Calculated maximum atomic spin moment and maximum shift of a host atom of point defects in crystals that contain iron

Calculations with LDA in VASP were carried out for 10 point defects in crystals that contain iron. The resulting maximum atomic spin moment and maximum shift of a host atom are summarized in the table.

| crystal | crystal structure | defect | max. spin moment of an atom (μB) | max. shift of a host atom (Å) |
|---|---|---|---|---|
| Na2FeCoF6 | C2/m | F vacancy (next to 2 Co), cell of 29 atoms | 3.73 | 0.314 |
| Fe2Ni | I4/mmm | Fe vacancy, −0.5% biaxial strain in the (001) plane, cell of 26 atoms | 2.27 | 0.106 |
| Li3FeF6 | P-31m | Li vacancy (site 1 of 2), cell of 29 atoms | 3.79 | 0.162 |
| Fe3Si | Fm-3m | Fe vacancy (next to 8 Fe), cell of 31 atoms | 2.34 | 0.032 |
| InFeO3 | P6_3/mmc | Fe vacancy, cell of 29 atoms | 2.48 | 0.361 |
| Fe3Co2Ni | P4/mmm | Co-on-Ni antisite, cell of 24 atoms | 2.56 | 0.023 |
| FeNi3 | Cu3Au type | H interstitial, cell of 33 atoms | 2.72 | 0.034 |
| FeNi3Pt4 | P-4m2 | Fe vacancy, cell of 31 atoms | 2.84 | 0.035 |
| KFe2As2 | I4/mmm | As vacancy, cell of 24 atoms | 1.66 | 0.184 |
| FeH2SO5 | C2/c | O vacancy (3-fold site), cell of 35 atoms | 3.60 | 0.557 |

No clear relation between maximum atomic spin moment and maximum shift of a host atom is apparent in this table. The maximum shift of a host atom is largest for the O vacancy in FeH2SO5 (0.557 Å) and smallest for the Co-on-Ni antisite in Fe3Co2Ni (0.023 Å).